Crystals of space group I-42d: minimum direct gaps

Below are calculated minimum direct gaps for 6 crystals of space group I-42d. The values come from G0W0@HSE06 calculations run in VASP 6.6.1. Geometries were taken from a prior relaxation with r2SCAN. Unlike the other columns, the mean atomic mass does not come from the calculations but from the formula.

| crystal | minimum direct gap (eV) | mean atomic mass (u) |
|---|---|---|
| SiS2 | 5.0 | 31 |
| LiAlSe2 | 4.8 | 48 |
| SiSe2 | 4.0 | 62 |
| AlCuSe2 | 2.4 | 62 |
| SiTe2 | 2.6 | 94 |
| AlAuSe2 | 1.4 | 95 |

Crystals with a higher mean atomic mass tend to have a smaller minimum direct gap. SiTe2 and AlCuSe2 do not follow this: SiTe2 has the higher mean atomic mass (94 u against 62 u), but its minimum direct gap is larger (2.6 eV against 2.4 eV). In the series SiS2 5.0 eV, SiSe2 4.0 eV, SiTe2 2.6 eV, one element moves down its group, and the minimum direct gap falls at each step.